### C-axis product of resistivity and mean free path and formation energy of crystals that contain germanium

Below are c-axis product of resistivity and mean free path and formation energy of 15 crystals that contain germanium. All values were calculated with r2SCAN using the unnamed code.

```
crystal,structure,c-axis product of resistivity and mean free path (×10⁻¹⁶ Ω m²),formation energy (eV/atom)
LaAu2Ge2,I4/mmm,14.78,-0.6464
TiTaV2Ge2,P4mm,28.45,-0.5481
WSiGe,I4mm,46.13,-0.0631
TaNiGe,P6_3mc,9.09,-0.3529
CaNi2Ge2,I4/mmm,11.67,-0.5593
TiTaGe,I4/mmm,15.26,-0.5204
CaCo2Ge2,I4/mmm,14.06,-0.4106
LaRh2Ge2,I4/mmm,10.62,-0.9694
WGeC2,P3m1,21.87,0.5485
NiIrGe,P4/nmm,8.86,-0.1373
TiNbGe,P3m1,52.19,-0.0722
WMoSi2Ge2,P4mm,53.19,-0.1614
LaAl2Ge2,P-3m1,74.84,-0.5533
BaCuGe3,I4mm,86.29,-0.3653
Sc2GeS,R-3m,43.78,-1.5483
```

The c-axis product of resistivity and mean free path and the formation energy do not follow each other in any clear way here. The c-axis product of resistivity and mean free path is largest for BaCuGe3 at 86.29 ×10⁻¹⁶ Ω m² and smallest for NiIrGe at 8.86 ×10⁻¹⁶ Ω m².